The table lists the minimum direct gaps of 8 crystals that contain oxygen, calculated with HSE06 in VASP. Relaxation of the crystal structures was done first, with LDA. Unlike the other columns, the mean atomic mass follows directly from the formula.

| crystal | minimum direct gap (eV) | mean atomic mass (u) |
|---|---|---|
| ZrTiPb2O6 (Amm2) | 3.3 | 64.9 |
| BaZrO3 (cubic perovskite) | 5.0 | 55.3 |
| BaCaHfTiO6 (I-4) | 4.4 | 50.0 |
| TaVO5 (Pm) | 2.5 | 44.6 |
| HfTi3O8 (P2/m) | 3.7 | 37.5 |
| SrSc2TiO6 (R3) | 5.2 | 32.1 |
| ScAlGa2O6 (R3) | 6.0 | 30.7 |
| ScAlO3 (R3c) | 7.0 | 24.0 |

The largest minimum direct gap is found for ScAlO3 and the smallest for TaVO5, with 7.0 eV and 2.5 eV. In most cases, a crystal with a larger minimum direct gap has a lower mean atomic mass. Compared with TaVO5, BaZrO3 has the larger minimum direct gap (5.0 eV against 2.5 eV) and still the higher mean atomic mass (55.3 u against 44.6 u).